## Table of mean nearest-neighbour distance and density for crystals that contain tungsten

The table below lists the calculated mean nearest-neighbour distance and density of 16 crystals that contain tungsten, obtained with PBEsol in VASP. Keep in mind that the mean atomic mass follows from the formula alone.

```
crystal    structure  mean nearest-neighbour distance (Å)  density (g/cm³)  mean atomic mass (u)
WC3O8             C2                               1.4362              5.2                 28.99
Zr2WSiO8         R3m                               1.7794              2.8                 43.53
WMoB4         P6_3mc                               1.9321              9.9                 53.84
La4CrWO12       Amm2                               2.0183              5.7                 54.64
K2AgWCl6       Fm-3m                               2.6481              3.8                 58.26
WSiC2         P6_3mc                               1.9282              8.5                 58.99
Hf2NbWO8          Pm                               2.0175              8.8                 63.48
TlW6O18         P6mm                               1.9507              7.3                 63.82
TaCr2WP4        Amm2                               2.3613              9.2                 74.08
Mn3Zn4W       P4/mmm                               2.5576              9.5                 76.27
Hf2WMo2C5       R-3m                               2.2036             12.0                 79.28
TiW2Si3           Cm                               2.5312              9.6                 83.30
Zr2V2ReW        C2/m                               2.7477             10.8                109.06
WMo3            Pmma                               2.7149             12.7                117.92
CoNiW8Si2       P422                               2.4798             16.2                137.04
VW3             Cmmm                               2.6498             16.6                150.62
```

At the top of the range stands Zr2V2ReW, with a mean nearest-neighbour distance of 2.7477 Å. At the bottom stands WC3O8, with 1.4362 Å. Mean atomic mass and mean nearest-neighbour distance tend to move together here, a higher mean atomic mass mostly coming with a larger mean nearest-neighbour distance. Against the tendency, Hf2WMo2C5 combines a higher mean atomic mass than K2AgWCl6 (79.28 u against 58.26 u) with a mean nearest-neighbour distance that is smaller (2.2036 Å against 2.6481 Å).